Crystals of space group I4_1/a that contain oxygen: minimum direct gap, formation energy and lattice parameter a

We calculate the minimum direct gap, formation energy and lattice parameter a of 9 crystals of space group I4_1/a that contain oxygen with r2SCAN+rVV10 in the unnamed code, and the following table reports the results.

| crystal | minimum direct gap (eV) | formation energy (eV/atom) | a (Å) |
|---|---|---|---|
| ZnSeO4 | 3.2 | −1.016 | 4.4691 |
| ZrSiO4 | 4.8 | −3.428 | 4.7317 |
| ZnMoO4 | 2.2 | −1.945 | 4.7936 |
| ZnWO4 | 2.6 | −2.058 | 4.8130 |
| HfGeO4 | 5.2 | −2.904 | 4.8451 |
| YVO4 | 3.2 | −3.338 | 5.0138 |
| MoPbO4 | 3.0 | −2.005 | 5.4279 |
| WPbO4 | 3.7 | −2.112 | 5.4541 |
| BaMoO4 | 4.5 | −2.792 | 5.5869 |

BaMoO4 shows the largest lattice parameter a in the table (5.5869 Å), while ZnSeO4 shows the smallest (4.4691 Å). Across the table, the formation energy and the lattice parameter a vary without a recognizable pattern. For the 3 crystals that contain zinc, the lattice parameter a averages 4.6919 Å. The remaining crystals average 5.1766 Å.